**Maximum zone-centre phonon frequency without LO shift, density of states near the Fermi level and lattice parameter a for crystals of the CsCl type: calculated values**

For 10 crystals of the CsCl type, we calculated maximum zone-centre phonon frequency without LO shift, density of states near the Fermi level and lattice parameter a with PBE+D3 as implemented in CP2K 2026.2, and the results are collected below. The mean atomic mass simply comes from the formula and is not an output of the calculations.

| crystal | max. phonon at Γ, no LO shift (cm⁻¹) | DOS within 0.2 eV of the Fermi level (states/eV per atom) | a (Å) | mean atomic mass (u) |
|---|---|---|---|---|
| SrTl | 84.7 | 0.6 | 4.0840 | 146 |
| SrCd | 97.4 | 0.7 | 4.0511 | 100 |
| SrHg | 85.0 | 0.6 | 3.9664 | 144 |
| LaAg | 93.3 | 1.2 | 3.8122 | 123 |
| CaCd | 146.5 | 0.6 | 3.8028 | 76 |
| LiPb | 253.7 | 0.3 | 3.5560 | 107 |
| CdAg | 116.6 | 0.3 | 3.3858 | 110 |
| LiHg | 248.3 | 0.3 | 3.2900 | 104 |
| LiAg | 347.5 | 0.3 | 3.0984 | 57 |
| LiAu | 377.4 | 0.3 | 3.0398 | 102 |

As a rule, crystals with a higher maximum zone-centre phonon frequency without LO shift here have a smaller lattice parameter a, though not every pair follows it. Look at SrCd and SrHg to see that the rule is not strict: SrCd has a higher maximum zone-centre phonon frequency without LO shift (97.4 cm⁻¹ against 85.0 cm⁻¹), but a larger lattice parameter a (4.0511 Å against 3.9664 Å). For the maximum zone-centre phonon frequency without LO shift, the extremes are LiAu (377.4 cm⁻¹) and SrTl (84.7 cm⁻¹).